# Point defects in crystals that contain germanium: maximum shift of a host atom and outward shift of the neighbours

The table lists the maximum shift of a host atom and outward shift of the neighbours of 9 point defects in crystals that contain germanium. All values were calculated with Tersoff in LAMMPS.

| crystal | crystal structure | defect | max. shift of a host atom (Å) | mean outward shift of neighbours (Å) |
|---|---|---|---|---|
| SiGe | R-3m | Ge-on-Si antisite, cell of 52 atoms | 0.034 | 0.034 |
| SiGe5 | I-4m2 | Ge-on-Si antisite, cell of 30 atoms | 0.034 | 0.034 |
| Si3Ge7 | R3m | Ge-on-Si antisite (site 2 of 3), cell of 30 atoms | 0.035 | 0.034 |
| Si3Ge | Amm2 | Ge-on-Si antisite (next to 4 Si), +0.75% biaxial strain in the (11-20) plane, cell of 32 atoms | 0.037 | 0.032 |
| Si5Ge3 | P-43m | Si vacancy (next to 4 Si), cell of 31 atoms | 0.209 | 0.209 |
| SiGe4 | Imma | Si vacancy, cell of 29 atoms | 0.234 | 0.188 |
| Si7Ge | P-43m | Si vacancy (next to 1 Ge and 3 Si), cell of 31 atoms | 0.239 | 0.211 |
| SiGe3 | C2/m | Si vacancy, +0.8% biaxial strain in the (100) plane, cell of 31 atoms | 0.244 | 0.165 |
| Si2Ge | P3m1 | Ge vacancy (site 2 of 2), cell of 23 atoms | 2.551 | -0.660 |

These data show no clear trend of outward shift of the neighbours with maximum shift of a host atom.